Crystals that contain niobium: calculated net spin moments per atom

Calculated values of net spin moments per atom are reported here for 14 crystals that contain niobium. They were obtained with SIESTA 5.4.2 at the PBEsol level. The atomic positions and cell parameters used were those obtained from a previous r2SCAN relaxation. Unlike the other columns, the mean atomic mass is obtained from the formula alone and not from the calculations.

| crystal | mean atomic mass (u) | net moment per atom (μB) |
|---|---|---|
| TiNbSiGeO8 (I-4m2) | 31 | 0.08 |
| Nb2Co3Ru (P6_3/mmc) | 77 | 0.09 |
| Nb3Co3Si2Ge (P-6) | 65 | 0.12 |
| NbCoCu (Imma) | 72 | 0.27 |
| NbVO4 (I-4m2) | 35 | 0.31 |
| NbVO4 (Cmmm) | 35 | 0.33 |
| NbVO4 (C2/c) | 35 | 0.33 |
| Nb2MnCo3 (P6_3/mmc) | 70 | 0.37 |
| Sr2NbFeO6 (P4/mmm) | 42 | 0.38 |
| NbFePb2O6 (P4/mmm) | 66 | 0.40 |
| Ba2NbFeO6 (P4/mmm) | 52 | 0.44 |
| Ba2NbFeO6 (Fm-3m) | 52 | 0.49 |
| NbCrO4 (I-4m2) | 35 | 0.49 |
| Nb2FeCo3 (P6_3/mmc) | 70 | 0.55 |

Across the table, the net spin moment per atom is largest for Nb2FeCo3 (0.55 μB) and smallest for TiNbSiGeO8 (0.08 μB). The data do not reveal any clear connection between the mean atomic mass and the net spin moment per atom. With a mean atomic mass of 65 u for Nb3Co3Si2Ge and 66 u for NbFePb2O6, the two crystals are almost equal in this respect, but the net spin moment per atom is 0.12 μB for Nb3Co3Si2Ge and 0.40 μB for NbFePb2O6.